**Calculated maximum atomic spin moment, band gap on the k-point mesh and formation energy for crystals of space group P-3m1**

The maximum atomic spin moment, band gap on the k-point mesh and formation energy shown here for 14 crystals of space group P-3m1 come from PBE+U calculations run in VASP. Zero stands for any gap under 0.1 eV.

| crystal | max. spin moment of an atom (μB) | gap on the k-point mesh (eV) | formation energy (eV/atom) |
|---|---|---|---|
| FeCu2O2F | 4.2 | 0.0 | -1.05 |
| Cs2Ni2Bi2O7 | 2.0 | 2.0 | -1.36 |
| K2Mn2Bi2O7 | 4.0 | 0.0 | -1.71 |
| KNiMo2O8 | 1.7 | 0.0 | -1.85 |
| NaFeS2O8 | 4.4 | 1.9 | -1.92 |
| FeHg2F6 | 4.4 | 0.0 | -1.96 |
| K3V2NiO8 | 1.8 | 0.0 | -2.10 |
| Li2CoO2F | 0.0 | 2.5 | -2.25 |
| Rb3V2CrO8 | 2.9 | 2.9 | -2.36 |
| Sr5Cr4FeO14 | 4.2 | 0.0 | -2.56 |
| Sr5V3Fe2O15 | 4.2 | 0.0 | -2.67 |
| Cs3YV2O8 | 0.0 | 3.4 | -2.72 |
| Sr5V3Mn2O15 | 4.0 | 0.0 | -2.74 |
| Ba4SrV5O14 | 2.4 | 0.8 | -2.85 |

For this set of crystals, band gap on the k-point mesh and formation energy vary without any clear connection. Averaged over the 4 crystals that contain strontium, the formation energy is -2.71 eV/atom. For the rest it is -1.93 eV/atom. With -1.05 eV/atom, FeCu2O2F has the highest formation energy listed, while Ba4SrV5O14 has the lowest at -2.85 eV/atom. These results do not establish that all of the crystals can be made, and some exist only on paper.